Below you will find 8 crystals of space group P6_3mc that contain oxygen. Their band gap and volume per atom were calculated with PBE, and SIESTA 5.4.2 was the program used.

```
crystal	band gap (eV)	volume per atom (Å³)
ZrSiO4	5.310	23.914
HfSiO4	5.076	23.540
BaGeO3	3.012	14.938
SiGe6O8	2.647	16.942
CdHClO	2.469	15.927
SiSn6O8	1.734	19.184
LiCoO2	0.909	8.296
Mg6SiO8	0.435	14.280
```

Next, compare volume per atom and band gap. In this table, a larger volume per atom usually goes along with a larger band gap. Exceptions do occur, such as SiSn6O8 compared with BaGeO3. With 19.184 Å³ against 14.938 Å³, SiSn6O8 has the larger volume per atom, but its band gap (1.734 eV) is smaller than that of BaGeO3 (3.012 eV). A quick scan shows that the band gap ranges from 0.435 eV for Mg6SiO8 up to 5.310 eV for ZrSiO4.